Using VASP 6.6.1 at the PBEsol level, we calculated the formation energies of 10 crystals that contain cobalt. The results are tabulated below. Note on the mean atomic mass: it follows from the composition and is not an output of the calculations.

| crystal | formation energy (eV/atom) | mean atomic mass (u) |
|---|---|---|
| Sc4CoIr7 (C2/m) | −0.706 | 132.02 |
| Co3Ir2Si10 (C2/m) | −0.559 | 56.14 |
| Mn4Co4CS (P4/mmm) | 0.377 | 49.96 |
| V2CoO6 (C2/m) | −2.022 | 28.53 |
| La2CoO4 (I4/mmm) | −2.731 | 57.25 |
| Co2SbAs (Cm) | −0.268 | 78.64 |
| Mg2Co3Ni3C2 (P4mm) | −0.153 | 42.55 |
| AlInFe2Co4 (P4/nmm) | −0.136 | 61.15 |
| CoNi6PtSi8 (Pm) | −0.620 | 51.93 |
| Al3In3Co2Ag2 (Pm) | −0.147 | 75.90 |

In this table, the formation energy and the mean atomic mass show no clear relationship. The formation energy ranges from −2.731 eV/atom for La2CoO4 to 0.377 eV/atom for Mn4Co4CS.

Calculations of this kind do not show whether all of these crystals can be made, and some of them exist only on paper.